**Table of band gaps for crystals of space group P3m1 that contain selenium**

The table below lists the band gaps I have calculated so far for 9 crystals of space group P3m1 that contain selenium, using PBE in GPAW. The crystal structures used here had already been relaxed with r2SCAN+D3(BJ) before I ran these calculations. Mean atomic masses follow from the formulas alone. They are not output of the calculations.

| crystal | band gap (eV) | mean atomic mass (u) |
|---|---|---|
| Al8Te4Se3S | 0.972 | 62.20 |
| SnSeS | 0.757 | 76.58 |
| HfPtSe2S2 | 0.503 | 99.27 |
| SiSnSe3S | 0.487 | 69.29 |
| Pt4SeS7 | 0.446 | 90.31 |
| Ga8Te4Se3S | 0.226 | 83.57 |
| TaMoTe2Se2 | 0.000 | 115.01 |
| TaNbTe2Se2 | 0.000 | 114.50 |
| PtTeSe | 0.000 | 133.88 |

As far as I can see, the mean atomic mass tends to run against the band gap: where the band gap is larger, the mean atomic mass is usually lower. The trend fails for HfPtSe2S2 and Ga8Te4Se3S. HfPtSe2S2 leads in band gap, 0.503 eV to 0.226 eV, and yet its mean atomic mass of 99.27 u is higher than the 83.57 u of Ga8Te4Se3S. For the 6 entries that contain sulfur, I get a mean band gap of 0.565 eV. The other crystals give a mean of 0.000 eV.